Here we have 9 single layers that contain sulfur, and for each one the table lists the ionisation energy, band gap and electron affinity, all calculated with HSEsol in VASP 6.6.1. Before any of these calculations, the crystal structures had been relaxed with PBEsol, which is another method.

| crystal | ionisation energy (eV) | band gap (eV) | electron affinity (eV) |
|---|---|---|---|
| Al2SeS | 6.6 | 2.77 | 3.859 |
| NbReMo2S8 | 6.4 | 2.22 | 4.175 |
| W3Te2S4 | 5.5 | 2.08 | 3.390 |
| ZrS2 | 7.0 | 1.84 | 5.115 |
| Hf4SeS7 | 6.8 | 1.70 | 5.052 |
| ZrTiSeS2O3 | 5.6 | 1.41 | 4.165 |
| SiSnSe2S2 | 6.6 | 1.21 | 5.429 |
| SbAsTe2S | 5.1 | 0.81 | 4.243 |
| Zr2Hf2TeSe3S4 | 5.8 | 0.62 | 5.163 |

On the whole, electron affinity and band gap pull in opposite directions, in the sense that crystals whose electron affinity is larger mostly have a smaller band gap. One exception is ZrS2 against ZrTiSeS2O3: ZrS2 has the larger electron affinity (5.115 eV against 4.165 eV), yet its band gap is larger, 1.84 eV against 1.41 eV. Now ZrS2 and Zr2Hf2TeSe3S4 are almost equal in electron affinity, 5.115 eV and 5.163 eV, yet their band gap differs clearly, 1.84 eV against 0.62 eV. If we take just the 3 crystals that contain tellurium, their band gap averages 1.17 eV, against 1.86 eV for the other crystals.